The table below lists transverse speed of sound and elastic constant C11 for 9 crystals of space group P3m1, all calculated with SevenNet-l3i5 in SevenNet.

```
crystal      transverse speed of sound (km/s)  C11 (GPa)
HfVCN                                    3.40      443.0
TiAl2Mo3C2                               3.19      238.2
Zn2Hg2SeS3                               1.66       69.7
Y2Sc3GaN6                                4.35      316.9
Ti3Mo3Si2C4                              3.56      314.1
Al3AsPN                                  2.98      113.3
TiMo2SiC4                                2.32      254.0
SiGe2Sn3                                 1.80       75.5
Zn4TeSe3                                 1.89       75.1
```

Looking at the elastic constant C11, HfVCN sits at the top with 443.0 GPa, while Zn2Hg2SeS3 is at the bottom with 69.7 GPa. There is a clear tendency in the table for a higher elastic constant C11 to come with a higher transverse speed of sound. The tendency does not hold for HfVCN and Y2Sc3GaN6. The elastic constant C11 is 443.0 GPa for HfVCN and 316.9 GPa for Y2Sc3GaN6, while the transverse speed of sound is 3.40 km/s and 4.35 km/s respectively, so the transverse speed of sound of HfVCN is lower.